**Computed mean nearest-neighbour distance and density of states near the Fermi level of crystals that contain molybdenum**

This table lists mean nearest-neighbour distance and density of states near the Fermi level for 11 crystals that contain molybdenum. All values were calculated with PBEsol in GPAW.

```
crystal	structure	mean nearest-neighbour distance (Å)	DOS within 0.2 eV of the Fermi level (states/eV per atom)
Cr2Mo	cubic Laves	2.518	1.56
Ti4MoAs4C	P3m1	2.467	0.94
PtRhMo2	Pmm2	2.724	0.86
NbVMo2	P2/m	2.671	0.72
Ga7Mo	Fm-3m	2.830	0.70
MoSeO	P4/nmm	2.280	0.56
HfMo2N3	P-3m1	2.164	0.50
Ta2MoN3	P-6	2.061	0.42
Hf5MoC4	P-3m1	2.208	0.40
MoB2	P6_3/mmc	1.929	0.21
CrMoB8	C2/m	1.826	0.10
```

The mean nearest-neighbour distance ranges from 1.826 Å for CrMoB8 to 2.830 Å for Ga7Mo. Where the density of states near the Fermi level is higher, the mean nearest-neighbour distance is usually larger too. Compare Cr2Mo with Ga7Mo. The density of states near the Fermi level of Cr2Mo, 1.56 states/eV per atom, is higher than the 0.70 states/eV per atom of Ga7Mo. The mean nearest-neighbour distance of Cr2Mo, 2.518 Å, is smaller than the 2.830 Å of Ga7Mo. This goes against the tendency.